The table gives mean nearest-neighbour distance and density of 9 crystals that contain copper. These are calculated values, obtained with revPBE in SIESTA 5.4.2. The mean atomic mass is not a calculated result. It follows from the formula.

| crystal | structure | mean nearest-neighbour distance (Å) | density (g/cm³) | mean atomic mass (u) |
|---|---|---|---|---|
| LaCuPCl | R3m | 2.359 | 3.327 | 67.22 |
| LaCuSbCl | R3m | 2.529 | 3.752 | 89.92 |
| LaCuNCl | R3m | 2.090 | 4.269 | 62.98 |
| CuSnF6 | R-3 | 2.049 | 4.205 | 37.03 |
| InCuO2 | R-3m | 1.967 | 5.904 | 52.59 |
| Al3Cu2Ir | Fmm2 | 2.451 | 7.760 | 66.71 |
| LaCuAsCl | R3m | 2.429 | 3.653 | 78.21 |
| Al3In3Co2CuAu | Pm | 2.548 | 7.410 | 80.38 |
| ZnCuO2 | R3m | 1.985 | 5.413 | 40.23 |

The mean nearest-neighbour distance ranges from 1.967 Å for InCuO2 to 2.548 Å for Al3In3Co2CuAu. The trend is positive. Crystals whose mean atomic mass is higher usually show a larger mean nearest-neighbour distance. InCuO2 and CuSnF6 do not fit. With 52.59 u against 37.03 u, InCuO2 has the higher mean atomic mass. Its mean nearest-neighbour distance, 1.967 Å, is nonetheless smaller than that of CuSnF6, 2.049 Å. Going down the group, with all else fixed, the mean nearest-neighbour distance grows steadily: LaCuNCl 2.090 Å, LaCuPCl 2.359 Å, LaCuAsCl 2.429 Å, LaCuSbCl 2.529 Å.